## Maximum atomic spin moment and band gap of crystals of three elements

Using GPAW 26.7.0, the maximum atomic spin moment and band gap were calculated at the PBE+U level for 12 crystals of three elements, and the values are summarised in the following table. Prior to these calculations, all structures were relaxed with PBE. It should be borne in mind that the mean atomic mass is determined by the formula and not by the calculations.

\begin{tabular}{lrrrr}
\hline
crystal & structure & mean atomic mass (u) & max. spin moment of an atom (μB) & band gap (eV) \\
\hline
Mn3SeO6 & R-3 & 34 & 4.21 & 0.000 \\
MnSe2O6 & P2\_1/c & 34 & 3.12 & 1.504 \\
FeCo3Se8 & R-3 & 72 & 2.15 & 0.000 \\
ZnCoO2 & P3m1 & 39 & 2.61 & 0.359 \\
Fe2TeO6 & P4\_2/mnm & 37 & 4.15 & 0.000 \\
FeCo3S8 & R-3 & 41 & 1.93 & 0.000 \\
Mn3SnN & P-4m2 & 60 & 3.86 & 0.000 \\
CrFe3O6 & R3 & 32 & 4.18 & 2.044 \\
Fe2OF3 & Cmcm & 31 & 4.20 & 0.000 \\
MnSO4 & Cmcm & 25 & 4.56 & 3.563 \\
FeCo3Te8 & R-3 & 104 & 2.28 & 0.000 \\
FeSO4 & Cmcm & 25 & 3.62 & 3.455 \\
\hline
\end{tabular}

The largest maximum atomic spin moment in the table is that of MnSO4 (4.56 μB), and the smallest is that of FeCo3S8 (1.93 μB). Crystals with a larger maximum atomic spin moment generally have a lower mean atomic mass. The comparison of Mn3SeO6 with FeSO4 runs counter to this trend. Although Mn3SeO6 has the larger maximum atomic spin moment of the two (4.21 μB against 3.62 μB), its mean atomic mass is higher (34 u against 25 u).